The following table reports calculated ionisation energy and mean nearest-neighbour distance for 7 films that contain tellurium, obtained with PBE in VASP 6.6.1.

```
crystal           crystal structure    film  ionisation energy (eV)  mean nearest-neighbour distance (Å)
Na2Te(010)                     Pnma   9.6 Å                   4.215                                3.048
Zn5Te3Se2(11-20)                R3m   6.4 Å                   5.412                                2.532
Mg5Te3Se2(100)                 C2/m  13.7 Å                   5.156                                2.739
MgZnTe2(11-20)                 P3m1  11.2 Å                   5.531                                2.682
MgPb2Te2Se(110)                I4mm   9.4 Å                   4.515                                2.917
MgTe(10-10)                wurtzite   4.0 Å                   5.811                                2.740
KNaTe(001)                     Pnma   9.4 Å                   3.479                                3.177
```

Among the crystals considered, MgTe(10-10) has the highest ionisation energy (5.811 eV), whereas KNaTe(001) has the lowest ionisation energy (3.479 eV). In general, the ionisation energy decreases as the mean nearest-neighbour distance increases, so that a larger mean nearest-neighbour distance mostly goes with a lower ionisation energy. This trend is not without exceptions. MgTe(10-10) has a larger mean nearest-neighbour distance than Zn5Te3Se2(11-20) (2.740 Å against 2.532 Å), yet its ionisation energy is higher (5.811 eV against 5.412 eV). The mean ionisation energy is 5.253 eV among the 4 crystals that contain magnesium and 4.369 eV among the remaining ones.